## Crystals that contain molybdenum compared by longitudinal speed of sound, Grüneisen parameter and elastic constant C44

The values of longitudinal speed of sound, Grüneisen parameter and elastic constant C44 in this table are calculated, not measured. They come from PET-OMAD-S runs in UPET 0.3.1 for 11 crystals that contain molybdenum. The mean atomic mass is not a calculated result. It follows from the formula.

```
crystal,longitudinal speed of sound (km/s),Grüneisen parameter at 300 K,C44 (GPa),mean atomic mass (u)
TiMo (CsCl type),4.856,1.771,10,72
CaMoS4 (I4_1/a),4.391,1.293,16,44
TiNbMo2 (Heusler),5.091,1.655,24,83
MoPbO4 (I4_1/a),3.867,1.510,24,61
BaMoO4 (I4_1/a),4.281,1.271,26,50
HfMo2 (cubic Laves),4.584,1.247,51,123
Al2NiMo (Heusler),5.901,1.995,65,52
MoAs (I4_1md),5.604,1.560,66,85
WMo (CsCl type),5.310,1.800,99,140
Mo3Ge (Pm-3n),6.246,1.721,100,90
VMoC2 (P-3m1),9.069,1.810,234,43
```

In this table, the Grüneisen parameter tends to be larger where the longitudinal speed of sound is higher. HfMo2 has a higher longitudinal speed of sound than MoPbO4, at 4.584 km/s against 3.867 km/s. Yet its Grüneisen parameter is smaller, at 1.247 against 1.510. MoAs and TiMo form a further exception. MoAs has the higher longitudinal speed of sound, 5.604 km/s against 4.856 km/s, yet its Grüneisen parameter is smaller, 1.560 against 1.771. The Grüneisen parameter ranges from 1.247 for HfMo2 to 1.995 for Al2NiMo.